# Computed minimum direct gap, ionisation energy and electron affinity of some films that contain tin

Calculations with HSE06@PBE in GPAW 26.7.0 give the minimum direct gap, ionisation energy and electron affinity of the 8 films that contain tin collected in the table. All structures had first been relaxed with PBEsol, and the calculations were then done on them.

| crystal | crystal structure | film | minimum direct gap (eV) | ionisation energy (eV) | electron affinity (eV) |
|---|---|---|---|---|---|
| GeSnO4(010) | Cmmm | 9.8 Å | 2.5 | 8.49 | 6.07 |
| Cd2SnO4(010) | Pbam | 9.9 Å | 2.0 | 7.15 | 5.12 |
| Zr3Sn3Se2S10(110) | – | 8 Å, Se at the surface | 1.7 | 6.61 | 4.94 |
| SnF2(111) | fluorite | 13.4 Å | 4.8 | 6.28 | 1.73 |
| Si2Sn(11-20) | P3m1 | 4.1 Å, H-capped | 2.7 | 5.40 | 2.72 |
| Si3Ge2Sn(010) | Imm2 | 6.0 Å, H-capped | 1.7 | 4.87 | 3.13 |
| HfSnS4(110) | Imma | 10.3 Å | 2.0 | 6.83 | 4.85 |
| MgSnO2(010) | P2_1/m | 3.6 Å | 2.8 | 5.51 | 2.68 |

On the whole, the ionisation energy is higher where the electron affinity is larger, though the tendency is not without exceptions. The tendency has exceptions. One is Si3Ge2Sn(010), which has a larger electron affinity than SnF2(111) (3.13 eV against 1.73 eV) but an ionisation energy of 4.87 eV, lower than the 6.28 eV of SnF2(111). The electron affinity ranges from 1.73 eV for SnF2(111) to 6.07 eV for GeSnO4(010).